Sheets that contain lead, calculated mean nearest-neighbour distance and band gap

This table covers 10 sheets that contain lead. Listed are mean nearest-neighbour distance and band gap, calculated at the PBEsol level with Quantum ESPRESSO.

```
crystal     mean nearest-neighbour distance (Å)  band gap (eV)
Ge2PbC3                                    1.95            0.0
ZrPbSe2S2                                  2.60            0.0
ZrPbPBr                                    2.65            0.0
PbTe                                       2.99            1.1
In2PbTe4                                   2.99            0.0
PbBr2                                      3.03            2.7
PbSb2Te4                                   3.06            0.7
GePb3I8                                    3.12            2.2
GeSnPb6I16                                 3.14            2.0
PbI2                                       3.21            2.5
```

The table shows a tendency for band gap to be larger where mean nearest-neighbour distance is larger. Compare GeSnPb6I16 and PbBr2: GeSnPb6I16 has the larger mean nearest-neighbour distance (3.14 Å, 3.03 Å), yet its band gap of 2.0 eV is smaller than that of PbBr2, 2.7 eV. Of the crystals, 3 contain iodine. Their band gap averages 2.2 eV, against 0.6 eV for the remainder.